# A table of surface energy and minimum direct gap for films that contain sulfur

I calculated the surface energy and minimum direct gap of 12 films that contain sulfur with PBE, using GPAW, and the values are collected below.

<table>
<tr><th>crystal</th><th>crystal structure</th><th>film</th><th>surface energy (J/m²)</th><th>minimum direct gap (eV)</th></tr>
<tr><td>Li2S(110)</td><td>antifluorite</td><td>6.1 Å</td><td>0.516</td><td>3.3</td></tr>
<tr><td>MgCdSeS(11-20)</td><td>R3m</td><td>8.4 Å</td><td>0.387</td><td>2.2</td></tr>
<tr><td>Ag2SO4(001)</td><td>Fddd</td><td>12.3 Å</td><td>0.303</td><td>1.4</td></tr>
<tr><td>Mg2Zn3SnSe3S3(10-10)</td><td>P31m</td><td>6.0 Å</td><td>0.289</td><td>1.6</td></tr>
<tr><td>ZnCdHg2S4(010)</td><td>Cm</td><td>10.3 Å</td><td>0.248</td><td>1.1</td></tr>
<tr><td>GaCuS2(100)</td><td>Pmn2_1</td><td>3.8 Å</td><td>0.248</td><td>1.1</td></tr>
<tr><td>Ge2TeS(010)</td><td>Cm</td><td>12.1 Å</td><td>0.217</td><td>1.0</td></tr>
<tr><td>PbSnS2(110)</td><td>Pmc2_1</td><td>11.9 Å</td><td>0.216</td><td>0.9</td></tr>
<tr><td>K2S3(100)</td><td>Cmc2_1</td><td>7.3 Å</td><td>0.212</td><td>1.6</td></tr>
<tr><td>ZnS2(001)</td><td>Pa-3</td><td>9.0 Å</td><td>0.208</td><td>1.8</td></tr>
<tr><td>Mg2ZnTe2S(11-20)</td><td>P3m1</td><td>4.3 Å</td><td>0.138</td><td>2.6</td></tr>
<tr><td>BiS2(001)</td><td>C2/m</td><td>4.4 Å</td><td>0.062</td><td>1.5</td></tr>
</table>

There is no clear pattern connecting the surface energy with the minimum direct gap in these data. Of all entries, Li2S(110) shows the highest surface energy, at 0.516 J/m², while the lowest surface energy belongs to BiS2(001), at 0.062 J/m².